Densities of states near the Fermi level calculated for crystals that contain tungsten

Using VASP, the densities of states near the Fermi level were calculated at the revTPSS level for 11 crystals that contain tungsten, and the values are summarised in the following table. The crystal structures used in these calculations had previously been relaxed with r2SCAN. Mean atomic masses were computed from the chemical formulae and do not depend on the calculations.

| crystal | DOS within 0.2 eV of the Fermi level (states/eV per atom) | mean atomic mass (u) |
|---|---|---|
| WMo (P4/nmm) | 0.53 | 139.90 |
| Ti2TaAl2W3 (C2) | 1.09 | 110.27 |
| WSe3 (ReO3 type) | 0.74 | 105.19 |
| AgW3 (Cu3Au type) | 0.55 | 164.85 |
| NbW3 (Cu3Au type) | 1.45 | 161.11 |
| NbWSi2Ge2 (C2/m) | 0.26 | 79.70 |
| TaNb2WP4 (Amm2) | 0.31 | 84.31 |
| AlWC2 (P3m1) | 0.42 | 58.71 |
| NbWSiGe (Pmm2) | 0.52 | 94.37 |
| TiAl6W (C2/m) | 0.23 | 49.20 |
| VWO5 (I4mm) | 0.31 | 44.97 |

Crystals with a higher density of states near the Fermi level generally have a higher mean atomic mass as well. Ti2TaAl2W3 and AgW3 depart from this pattern: with 1.09 states/eV per atom against 0.55 states/eV per atom, Ti2TaAl2W3 has the higher density of states near the Fermi level, yet its mean atomic mass of 110.27 u is lower than the 164.85 u found for AgW3.